### A table of formation energy and net spin moment per atom for crystals of space group P4mm

We calculated the formation energy and net spin moment per atom for 11 crystals of space group P4mm and collected the results in the table below. The method was PBE, and the program was VASP 6.6.1. Unlike the other columns, the mean atomic mass needed no calculation. We worked it out from the formula.

| crystal | formation energy (eV/atom) | mean atomic mass (u) | net moment per atom (μB) |
|---|---|---|---|
| La2Fe4Si3Sb | -0.540 | 70.7 | 0.000 |
| Li2Mn2AsP | -0.573 | 38.3 | 0.000 |
| Al4CoNi2Pt | -0.710 | 59.9 | 0.055 |
| Hf2VMoN4 | -1.135 | 70.0 | 0.109 |
| CeTi2Si2Sb | -0.408 | 69.0 | 0.144 |
| ScTaFeCo | -0.255 | 85.2 | 0.265 |
| FeNi4Cu2Pt | -0.040 | 76.6 | 0.641 |
| Co3Au5 | 0.132 | 145.2 | 0.657 |
| MnCdNiAg | 0.215 | 83.5 | 1.013 |
| Fe2Co2Au3Pt | 0.023 | 126.9 | 1.226 |
| Gd2AlCo2As | -0.618 | 89.0 | 2.319 |

Next we compared the net spin moment per atom with the mean atomic mass. Crystals with a larger net spin moment per atom mostly had a higher mean atomic mass as well, though not in every case. Not all crystals followed this. Compared with La2Fe4Si3Sb, CeTi2Si2Sb had a larger net spin moment per atom, 0.144 μB against 0.000 μB, and still a lower mean atomic mass, 69.0 u against 70.7 u.